Using PBE in CP2K, we computed the surface energy, ionisation energy and electron affinity of 6 films that contain nickel. The table summarizes what came out.

```
crystal            crystal structure    film  surface energy (J/m²)  ionisation energy (eV)  electron affinity (eV)
LiNiO2(100)                     C2/m   4.8 Å                    0.7                   6.664                    6.37
TiNiO3(10-11)                    R-3   8.4 Å                    1.1                   5.857                    5.27
NiPt3S4(110)                    Pmmm  14.9 Å                    0.6                   5.223                    5.19
SrNi2As2(101)                 I4/mmm   3.9 Å                    0.7                   4.684                    4.60
LuY2Ni3Sb3(11-20)               P3m1   9.0 Å                    1.3                   3.539                    3.44
Cs2Ni3Se4(110)                  Fmmm   5.4 Å                    0.5                   2.884                    2.87
```

Of the crystals listed, LiNiO2(100) has the largest electron affinity (6.37 eV) and Cs2Ni3Se4(110) has the smallest electron affinity (2.87 eV). Sorted by ionisation energy, the crystals appear in exactly the same order as when sorted by electron affinity, without exception.